The surface energy and work function of 12 films that contain nitrogen were computed with VASP 6.6.1, using PBEsol, and are shown in the following table.

| crystal | crystal structure | film | surface energy (J/m²) | work function (eV) |
|---|---|---|---|---|
| RuAsN(100) | Pmn2_1 | 4.2 Å | 1.70 | 4.62 |
| HfTi2CN2(010) | Imm2 | 4.3 Å | 1.78 | 2.78 |
| Hf2CN(010) | Pmmn | 6.8 Å | 1.85 | 2.91 |
| Ti4AlCoN2(11-20) | P-6m2 | 7.3 Å | 2.30 | 3.29 |
| WMo2N3(11-20) | P-6m2 | 4.3 Å | 2.33 | 4.28 |
| Sc2InN3(100) | C2/m | 4.8 Å | 2.36 | 4.16 |
| Ti2NO(11-20) | R-3m | 4.5 Å | 2.54 | 3.36 |
| TiMoN(11-20) | P3m1 | 4.5 Å | 2.84 | 3.36 |
| NbVCN(11-20) | P3m1 | 8.7 Å | 2.89 | 3.96 |
| Zr3Hf2N5(100) | C2/m | 9.3 Å | 2.91 | 3.99 |
| Sc5GaN6(010) | C2/m | 4.7 Å | 3.14 | 3.47 |
| NbVN2(100) | Imm2 | 4.3 Å | 3.24 | 3.85 |

The work function does not follow the surface energy in any clear way here. Averaged over the 4 crystals that contain titanium, the work function is 3.20 eV. The remaining crystals give a mean of 3.91 eV. Ti4AlCoN2(11-20) and WMo2N3(11-20) have nearly the same surface energy (2.30 J/m² and 2.33 J/m²) but clearly different work function (3.29 eV and 4.28 eV). The work function ranges from 2.78 eV for HfTi2CN2(010) to 4.62 eV for RuAsN(100).